The Poisson's ratio and Grüneisen parameter given below for 9 crystals that contain cadmium come from calculations with PBEsol in Quantum ESPRESSO.

```
crystal,Poisson's ratio,Grüneisen parameter at 300 K
CdPdF6 (R-3),0.2628,0.56
Cd4Te3Se (P-43m),0.3544,0.51
CdAs2 (I4_122),0.3053,0.60
ZnCdSe2 (P3m1),0.3439,0.59
CdO (P4_2/mnm),0.4301,-0.02
ZnCdTeSe (Pmm2),0.3362,0.68
Cd2TeSe (P-4m2),0.3590,0.48
HgCdTe2 (P3m1),0.3565,0.46
Cd2HgS3 (P3m1),0.3738,0.32
```

The Poisson's ratio tends to run against the Grüneisen parameter, being lower for most crystals whose Grüneisen parameter is larger. ZnCdTeSe and CdPdF6 run against this tendency. Although the Grüneisen parameter of ZnCdTeSe is larger, 0.68 as against 0.56, its Poisson's ratio (0.3362) is higher than that of CdPdF6 (0.2628). The Poisson's ratio is highest for CdO (0.4301) and lowest for CdPdF6 (0.2628).